The table covers 14 crystals that contain platinum. Each row gives density of states near the Fermi level and Fermi velocity as calculated with PBE, using VASP. I relaxed the crystal structures beforehand with PBEsol, a different method from the one behind these values.

```
crystal             DOS within 0.2 eV of the Fermi level (states/eV per atom)  mean Fermi velocity (×10⁵ m/s)
Mn2FePt (F-43m)                                                         1.121                            1.96
CoNiPt2 (Cm)                                                            1.167                            2.86
FePd2Pt (F-43m)                                                         0.785                            3.00
CoPt2Rh (C2/m)                                                          1.394                            3.04
CuPt (CsCl type)                                                        1.038                            3.13
CoNiPt (Imm2)                                                           0.939                            3.24
ZnPt3 (Cu3Au type)                                                      0.898                            4.08
PtW (R-3m)                                                              0.848                            6.08
LuCd2Pt (P4/mmm)                                                        0.479                            6.50
PtWGe2 (Heusler)                                                        0.260                            6.67
LuPtSn2 (P4/mmm)                                                        0.465                            6.97
LuIn2Pt (P4/mmm)                                                        0.531                            7.02
LuGa2Pt (P4/mmm)                                                        0.479                            7.29
Li2GaPt (F-43m)                                                         0.339                            8.63
```

Of all the crystals here, CoPt2Rh comes out with the highest density of states near the Fermi level (1.394 states/eV per atom), while PtWGe2 has the lowest (0.260 states/eV per atom). As a rule, though not a strict one, a crystal with a higher Fermi velocity has a lower density of states near the Fermi level.

Against this tendency, CoNiPt has a higher Fermi velocity than FePd2Pt (3.24 ×10⁵ m/s against 3.00 ×10⁵ m/s) and yet a higher density of states near the Fermi level (0.939 states/eV per atom against 0.785 states/eV per atom). FePd2Pt has a density of states near the Fermi level of 0.785 states/eV per atom and CoPt2Rh one of 1.394 states/eV per atom, although their Fermi velocity is almost the same (3.00 ×10⁵ m/s and 3.04 ×10⁵ m/s).